The table lists the maximum shift of a host atom and outward shift of the neighbours of 17 point defects in crystals that contain zirconium, all calculated with PET-OMat-S+D3(BJ) in UPET 0.3.1.

| crystal | crystal structure | defect | max. shift of a host atom (Å) | mean outward shift of neighbours (Å) |
|---|---|---|---|---|
| ZrHf2Se6 | P-3m1 | Hf-on-Zr antisite, cell of 36 atoms | 0.018 | -0.018 |
| ZrHfSeS3 | Pm | Se-on-S antisite (site 1 of 3), cell of 24 atoms | 0.043 | 0.038 |
| Ba2ZrTiO6 | Fm-3m | Ba vacancy, cell of 39 atoms | 0.065 | 0.063 |
| ZrHfSe4 | P-3m1 | Hf vacancy, cell of 23 atoms | 0.067 | -0.046 |
| ZrTiS4 | P-3m1 | Zr-on-Ti antisite, cell of 24 atoms | 0.095 | 0.095 |
| BaZrO3 | cubic perovskite | Ba vacancy, cell of 39 atoms | 0.107 | 0.107 |
| ZrS2 | CdI2 type | S-on-Zr antisite, −4.5% biaxial strain in the (0001) plane, cell of 27 atoms | 0.123 | -0.060 |
| ZrPtSi | Pnma | Si-on-Pt antisite, cell of 24 atoms | 0.160 | -0.013 |
| ZrIN | R-3m | Zr vacancy, cell of 23 atoms | 0.183 | 0.174 |
| ZrCdSb2 | P3m1 | Zr vacancy, cell of 35 atoms | 0.223 | -0.088 |
| ZrGeO4 | Cmmm | Zr-on-Ge antisite, cell of 24 atoms | 0.242 | 0.134 |
| Zr2Hf3SeS9 | Cm | S vacancy (site 7 of 9), cell of 29 atoms | 0.254 | 0.229 |
| ZrO2 | P4_2/nmc | Zr vacancy, cell of 23 atoms | 0.274 | 0.084 |
| ZrHf3Se8 | P-3m1 | Se vacancy (site 2 of 4), cell of 35 atoms | 0.293 | 0.272 |
| ZrHf3SeS7 | Cm | Hf vacancy (site 3 of 3), cell of 23 atoms | 0.919 | 0.022 |
| ZrHfS4 | P-3m1 | Zr vacancy, cell of 35 atoms | 1.097 | -0.277 |
| CeZrS2O2 | R3m | Ce vacancy, cell of 23 atoms | 2.107 | 0.133 |

The outward shift of the neighbours and the maximum shift of a host atom show no clear relation in this table. For the Zr-on-Ge antisite in ZrGeO4 the outward shift of the neighbours is 0.134 Å and for the Ce vacancy in CeZrS2O2 it is 0.133 Å, almost the same, but the maximum shift of a host atom reaches 0.242 Å and 2.107 Å respectively.